The table lists minimum optical phonon frequency, maximum zone-centre phonon frequency without LO shift and density for 12 crystals that contain phosphorus. All values were calculated with PET-OMat-S in UPET 0.3.1.

| crystal | min. optical phonon at Γ (cm⁻¹) | max. phonon at Γ, no LO shift (cm⁻¹) | density (g/cm³) |
|---|---|---|---|
| In3Sb2P (P3m1) | 27 | 278.1 | 5.2 |
| SrCdPCl (Pmm2) | 61 | 291.6 | 4.1 |
| In2AsP (I-42d) | 58 | 300.2 | 5.0 |
| Ga2In2BiP3 (Cm) | 35 | 326.7 | 5.3 |
| ZrHfNiP (P2_1/m) | 103 | 348.1 | 9.1 |
| TiMnP2 (P-3m1) | 220 | 361.4 | 4.7 |
| AlInP2 (R3m) | 73 | 408.6 | 3.6 |
| HgP4 (P4_12_12) | -42 | 423.9 | 5.0 |
| AlGaAsP3 (P3m1) | 56 | 439.4 | 3.3 |
| Al6AsP5 (Pmm2) | 82 | 451.6 | 2.5 |
| Ni2PCl (P-4m2) | 112 | 479.2 | 4.9 |
| Na2PH2Cl (Pm) | -2176 | 2168.6 | 1.7 |

No clear tendency links the maximum zone-centre phonon frequency without LO shift to the minimum optical phonon frequency in these data. The mean minimum optical phonon frequency is -668 cm⁻¹ for the 3 crystals that contain chlorine and 68 cm⁻¹ for all others. The phonon table lists imaginary frequencies as negative numbers. Where such a value appears, the structure is not stable as given.